This table holds calculated band gap and density for 6 crystals that contain indium. The method was r2SCAN+D3(BJ), and the program was VASP.

```
crystal    structure  band gap (eV)  density (g/cm³)
LuIn3     Cu3Au type           0.00              9.2
GaIn3S4           Cm           1.28              4.5
Zn3In2S6        P3m1           0.36              4.4
InBP2           P3m1           0.00              4.4
InB2N3         P-6m2           0.00              4.2
Al2InBN4        Amm2           0.45              3.4
```

In these data, density does not follow band gap in any clear way.